The 9 crystals of three elements in the table come with their Young's modulus, bulk modulus, maximum zone-centre phonon frequency without LO shift and minimum optical phonon frequency. These are MACE-MPA-0 results from MACE.

| crystal | structure | Young's modulus (GPa) | bulk modulus (GPa) | max. phonon at Γ, no LO shift (cm⁻¹) | min. optical phonon at Γ (cm⁻¹) |
|---|---|---|---|---|---|
| Ta6CN5 | Amm2 | 253.88 | 298.2 | 506.2 | 45 |
| CoNiPt2 | Pmm2 | 220.07 | 231.3 | 215.6 | 91 |
| MoSi4C5 | P3m1 | 303.12 | 194.6 | 836.0 | 99 |
| Al4CuPt3 | R3 | 166.99 | 173.3 | 330.6 | 83 |
| ZrHf3O8 | C222 | 117.42 | 162.1 | 702.2 | 100 |
| ScHfSi | P6_3/mmc | 135.97 | 108.9 | 308.4 | 106 |
| YbZrSi2 | Amm2 | 148.12 | 90.8 | 353.0 | 124 |
| In2AuSb2 | Aea2 | 27.88 | 46.9 | 123.2 | 26 |
| SrSi2Ge2 | P-3m1 | 38.40 | 46.0 | 278.5 | 47 |

Where the Young's modulus is higher, the bulk modulus is usually higher too. YbZrSi2 and ZrHf3O8 go against this tendency. YbZrSi2 has the higher Young's modulus (148.12 GPa against 117.42 GPa), but its bulk modulus is lower (90.8 GPa against 162.1 GPa).